For 12 crystals of two elements, the effective hole mass, effective electron mass, volume per atom and minimum direct gap were calculated in VASP with r2SCAN+rVV10, and the table collects the results.

| crystal | structure | hole mass (mₑ) | electron mass (mₑ) | volume per atom (Å³) | minimum direct gap (eV) |
|---|---|---|---|---|---|
| TiO2 | fluorite | 0.56 | 0.8 | 9.2 | 2.17 |
| Hf3N4 | I-43d | 1.26 | 0.6 | 15.2 | 2.29 |
| Si11Ge3 | Imm2 | 0.20 | 0.3 | 20.6 | 0.63 |
| Si3Ge | P-4m2 | 0.19 | 0.3 | 20.6 | 0.81 |
| ZrS2 | P6_3mc | 0.83 | 0.7 | 23.1 | 1.83 |
| PbS | Cmcm | 0.23 | 0.2 | 25.9 | 1.46 |
| CdCl2 | Ibam | 1.18 | 0.4 | 26.7 | 3.59 |
| SiSe2 | Ibam | 1.28 | 0.7 | 27.9 | 2.22 |
| CdSe | zinc blende | 0.22 | 0.1 | 28.6 | 1.00 |
| BiBr3 | P-31m | 1.21 | 0.5 | 35.0 | 2.94 |
| HgI | I4/mmm | 0.55 | 0.2 | 35.5 | 2.12 |
| PbI2 | R-3m | 1.00 | 0.4 | 42.6 | 2.61 |

On the whole, the effective hole mass rose with the minimum direct gap, though not in every case. A counterexample was CdCl2 compared with SiSe2. Its minimum direct gap of 3.59 eV exceeded the 2.22 eV of SiSe2, but its effective hole mass of 1.18 mₑ was smaller than the 1.28 mₑ of SiSe2. For the crystals that contain silicon, 3 in all, the mean minimum direct gap came to 1.22 eV. The others averaged 2.22 eV. The smallest minimum direct gap in the table belonged to Si11Ge3 (0.63 eV), the largest to CdCl2 (3.59 eV).